## Results for crystals of space group R3m: maximum zone-centre phonon frequency without LO shift and elastic constant C13

Calculations with PET-OMAD-S in UPET 0.3.1 give the maximum zone-centre phonon frequency without LO shift and elastic constant C13 of 18 crystals of space group R3m, collected in the table.

```
crystal       max. phonon at Γ, no LO shift (cm⁻¹)  C13 (GPa)
BePbTeS                                     583.52       19.9
Ga3InSb4                                    209.94       24.4
In5Sb3As2                                   206.70       28.5
Si5Pb3                                      439.53       29.8
Ge4SnTe2Se3                                 188.76       30.6
Al5Sb4P                                     411.71       30.9
Zn3Cd2Te3Se2                                201.44       31.9
Mg4TeSeS2                                   364.94       31.9
Ga4InAs2P3                                  364.57       36.2
MgCd3SeS3                                   326.68       41.0
In5As3N2                                    494.23       46.4
B2SbAs                                      664.02       47.8
BeHg3SeS3                                   597.50       48.4
BeHgS2                                      592.48       51.1
Si7GeC8                                     889.35       60.7
CdSnN2                                      648.15       77.4
Ta2V2SiC3                                   691.58      164.8
Ti3Ta2Nb2N7                                 610.01      243.0
```

In most cases, the elastic constant C13 is higher where the maximum zone-centre phonon frequency without LO shift is higher. The trend does not hold for BePbTeS and Zn3Cd2Te3Se2. Although the maximum zone-centre phonon frequency without LO shift of BePbTeS is higher (583.52 cm⁻¹ versus 201.44 cm⁻¹), its elastic constant C13, 19.9 GPa, is lower than that of Zn3Cd2Te3Se2, 31.9 GPa.